Point defects in crystals that contain silicon: distance to the site's neighbours and change in volume per atom

This table collects calculated values for 8 point defects in crystals that contain silicon. The properties shown are distance to the site's neighbours and change in volume per atom, and every value comes from MACE-MPA-0 calculations in MACE.

```
crystal,crystal structure,defect,mean distance to neighbours (Å),change in volume (%)
Si3GeC4,P3m1,8.33% In,2.1274,2.855
HfPtSi,Pnma,"In-doped, cell of 24 atoms",2.8048,2.684
MgCdSiSnO6,R3,"Cu-doped, cell of 40 atoms",2.4486,2.421
CdCuAgSiS4,I-4,"Sb-doped, cell of 32 atoms",2.6277,2.309
WSiC2,R3m,"Ga-doped, cell of 28 atoms",2.0135,1.590
ZnGa2SiAs4,I-42m,"In-doped, cell of 40 atoms",2.6315,1.166
CrWSi2Ge2,Amm2,"Ga-doped, cell of 36 atoms",2.6911,0.765
Si,diamond,"As-doped, cell of 54 atoms",2.4448,0.079
```

The change in volume per atom spans a range from 0.079 % for As-doped Si up to 2.855 % for Si3GeC4 with 8.33% In. These are the smallest and largest values in the table. Sorting the crystals by change in volume per atom does not bring any order into the distance to the site's neighbours. In this table, the two properties are not clearly related.